Summary of minimum direct gap and electron affinity in films with (11-20) faces

This table covers 10 films with (11-20) faces. Their minimum direct gap and electron affinity were calculated in GPAW at the PBE0@PBE level. Structural relaxation was done separately, with PBEsol.

```json
[
  {"crystal": "Mg3P2(11-20)", "crystal structure": "P-3m1", "film": "10.3 Å", "minimum direct gap (eV)": 2.151, "electron affinity (eV)": 2.98},
  {"crystal": "Ga2AsP(11-20)", "crystal structure": "P3m1", "film": "5.9 Å", "minimum direct gap (eV)": 2.813, "electron affinity (eV)": 3.98},
  {"crystal": "Ga3As2P(11-20)", "crystal structure": "P3m1", "film": "3.9 Å", "minimum direct gap (eV)": 3.240, "electron affinity (eV)": 3.02},
  {"crystal": "Si(11-20)", "crystal structure": "P6_3/mmc", "film": "7.7 Å, H-capped", "minimum direct gap (eV)": 3.272, "electron affinity (eV)": 2.64},
  {"crystal": "ZnHgSeS(11-20)", "crystal structure": "R3m", "film": "4.1 Å", "minimum direct gap (eV)": 3.387, "electron affinity (eV)": 3.35},
  {"crystal": "LiInO2(11-20)", "crystal structure": "R-3m", "film": "9.5 Å", "minimum direct gap (eV)": 3.892, "electron affinity (eV)": 3.25},
  {"crystal": "Zn3SeS2(11-20)", "crystal structure": "P3m1", "film": "7.7 Å", "minimum direct gap (eV)": 4.143, "electron affinity (eV)": 2.94},
  {"crystal": "GaAlN2(11-20)", "crystal structure": "P3m1", "film": "9.4 Å", "minimum direct gap (eV)": 4.340, "electron affinity (eV)": 2.75},
  {"crystal": "Zn2PI(11-20)", "crystal structure": "P3m1", "film": "4.0 Å", "minimum direct gap (eV)": 4.746, "electron affinity (eV)": 2.38},
  {"crystal": "Ca2BrCl3(11-20)", "crystal structure": "P-6m2", "film": "4.7 Å", "minimum direct gap (eV)": 6.723, "electron affinity (eV)": 1.35}
]
```

Broadly, a larger electron affinity goes with a smaller minimum direct gap in this set. Compare ZnHgSeS(11-20) and Mg3P2(11-20): ZnHgSeS(11-20) has the larger electron affinity, 3.35 eV against 2.98 eV, yet its minimum direct gap of 3.387 eV is larger than the 2.151 eV found for Mg3P2(11-20). Of all entries, Ga2AsP(11-20) has the largest electron affinity, at 3.98 eV, and Ca2BrCl3(11-20) the smallest, at 1.35 eV. The electron affinity of Mg3P2(11-20) is 2.98 eV and that of Zn3SeS2(11-20) is 2.94 eV, nearly equal, but the minimum direct gaps differ clearly, 2.151 eV versus 4.143 eV.